For 6 crystals of three elements, the effective hole mass and minimum direct gap were calculated with PBE, using CP2K, and are listed in the table. The crystal structures had been relaxed with PBEsol before these calculations.

| crystal | hole mass (mₑ) | minimum direct gap (eV) |
|---|---|---|
| Ti2Si3C5 (P3m1) | 0.9 | 1.2 |
| LiTa3O8 (Pmmn) | 2.4 | 3.1 |
| Cs2HgO2 (I4/mmm) | 1.7 | 2.3 |
| Zr3SiO8 (C2/m) | 2.6 | 2.5 |
| MgZn7S8 (Pm) | 0.5 | 2.3 |
| AlPO4 (I-4) | 4.7 | 5.8 |

In most cases, a crystal whose effective hole mass is larger also has a larger minimum direct gap. One exception is Ti2Si3C5. Its effective hole mass of 0.9 mₑ is larger than the 0.5 mₑ of MgZn7S8, but its minimum direct gap, 1.2 eV, is smaller than that of MgZn7S8, 2.3 eV.